This table holds calculated lattice parameter c, volume per atom and formation energy for 7 crystals of space group Imm2 that contain nitrogen. The calculations used PBE+D3(BJ) and were run in VASP. The atomic mass column is taken from the formula. It was not calculated.

| crystal | mean atomic mass (u) | c (Å) | volume per atom (Å³) | formation energy (eV/atom) |
|---|---|---|---|---|
| GaB3As2N2 | 35.00 | 5.00 | 15.46 | 0.202 |
| B4SbN3 | 25.88 | 6.28 | 13.41 | 0.121 |
| B4AsN3 | 20.02 | 4.83 | 10.87 | -0.226 |
| AlB7PN7 | 14.48 | 4.79 | 10.24 | -0.296 |
| B7SbN8 | 19.34 | 4.78 | 10.10 | -0.316 |
| B4PN3 | 14.53 | 4.73 | 10.39 | -0.520 |
| Al3B5N8 | 15.44 | 4.60 | 10.45 | -0.756 |

Crystals with a larger lattice parameter c mostly have a higher formation energy as well. Compare B4SbN3 with GaB3As2N2. The lattice parameter c is 6.28 Å for B4SbN3 and 5.00 Å for GaB3As2N2. The formation energy is 0.121 eV/atom for B4SbN3 and 0.202 eV/atom for GaB3As2N2, so B4SbN3 has the lower formation energy despite its larger lattice parameter c. The lattice parameter c grows at each step down the group in the series B4PN3 4.73 Å, B4AsN3 4.83 Å, B4SbN3 6.28 Å.